We ran PET-OMat-S calculations in UPET for 9 crystals of space group Pm. The table shows the resulting volumes per atom. Mean atomic masses come from the formulas, not from the calculations.

| crystal | mean atomic mass (u) | volume per atom (Å³) |
|---|---|---|
| ZrTi2PtSi4 | 61.8 | 15.655 |
| TaNb2PdSi4 | 73.2 | 15.569 |
| Ti3MoSi3Ge | 49.6 | 15.059 |
| Si3Ge5C4 | 41.3 | 14.942 |
| TaNbO5 | 50.6 | 14.286 |
| Mg2CdCoO4 | 35.5 | 13.361 |
| HfSi2N4 | 41.5 | 12.492 |
| Cr3WO8 | 39.0 | 11.796 |
| NbVRu2O8 | 39.5 | 11.094 |

The volume per atom and the mean atomic mass mostly go together: a larger volume per atom usually means a higher mean atomic mass. Not all crystals follow this. Mg2CdCoO4 has a larger volume per atom than NbVRu2O8, 13.361 Å³ against 11.094 Å³. Its mean atomic mass, 35.5 u, is still lower than the 39.5 u of NbVRu2O8. The 5 crystals that contain silicon have a mean volume per atom of 14.743 Å³. For the others, the mean is 12.634 Å³. Of all crystals here, ZrTi2PtSi4 has the largest volume per atom (15.655 Å³) and NbVRu2O8 the smallest volume per atom (11.094 Å³).